Interlayer binding energy and minimum direct gap for a set of sheets that contain selenium

All interlayer binding energy and minimum direct gap values in the following table come from r2SCAN+rVV10 calculations in VASP 6.6.1. The table covers 6 sheets that contain selenium.

| crystal | form | binding energy of the two layers (J/m²) | minimum direct gap (eV) |
|---|---|---|---|
| InSe | parallel, Se over Se | 0.1324 | 1.7 |
| PtSeS | turned 180°, Se over S | 0.1709 | 1.2 |
| ZrSeS | turned 180°, S over S | 0.2540 | 1.5 |
| BiSbTe2Se | turned 180°, Te over Se | 0.2917 | 0.7 |
| Ge2BiSbSe5 | turned 180°, Se over Sb | 0.2955 | 0.6 |
| PtSe2 | parallel, Se over a deeper Se | 0.3185 | 1.2 |

As a rule, where the interlayer binding energy is higher, the minimum direct gap is smaller. Compare PtSe2 with BiSbTe2Se: with interlayer binding energy values of 0.3185 J/m² and 0.2917 J/m², the interlayer binding energy of PtSe2 is higher. Its minimum direct gap, however, is larger, at 1.2 eV against 0.7 eV. The largest minimum direct gap in the table belongs to InSe (1.7 eV), the smallest to Ge2BiSbSe5 (0.6 eV).